We calculated the ionisation energy and band gap of 9 films with (001) faces with PBE, using CP2K. The results are collected in the table. The crystal structures had been relaxed with PBEsol before these calculations.

```
crystal,crystal structure,film,ionisation energy (eV),band gap (eV)
LiAlO2(001),P4_12_12,7.8 Å,6.380,3.78
LiScTe4(001),P2_1/c,13.9 Å,4.827,0.54
AlGaO3(001),C2/m,22.2 Å,6.784,1.96
OsSe2(001),Pa-3,8.9 Å,4.716,0.27
LaTaO4(001),P2_1/c,7.6 Å,5.629,4.07
ZnP2(001),P4_32_12,4.6 Å,4.990,1.54
TiO2(001),I4_1/amd,11.9 Å,6.176,1.37
Al2O3(001),C2/m,16.4 Å,6.782,2.81
InSb(001),Pa-3,7.9 Å,4.401,0.51
```

LaTaO4(001) came out with the largest band gap, 4.07 eV, while OsSe2(001) had the smallest band gap, 0.27 eV. There was a general trend in the table for the band gap to be larger when the ionisation energy was higher. AlGaO3(001) and LaTaO4(001) went against the tendency. The ionisation energy was higher for AlGaO3(001) (6.784 eV) than for LaTaO4(001) (5.629 eV), while the band gap of AlGaO3(001) (1.96 eV) was smaller than that of LaTaO4(001) (4.07 eV). For the 5 crystals that contain oxygen, the mean band gap came to 2.80 eV, compared with 0.72 eV for the others.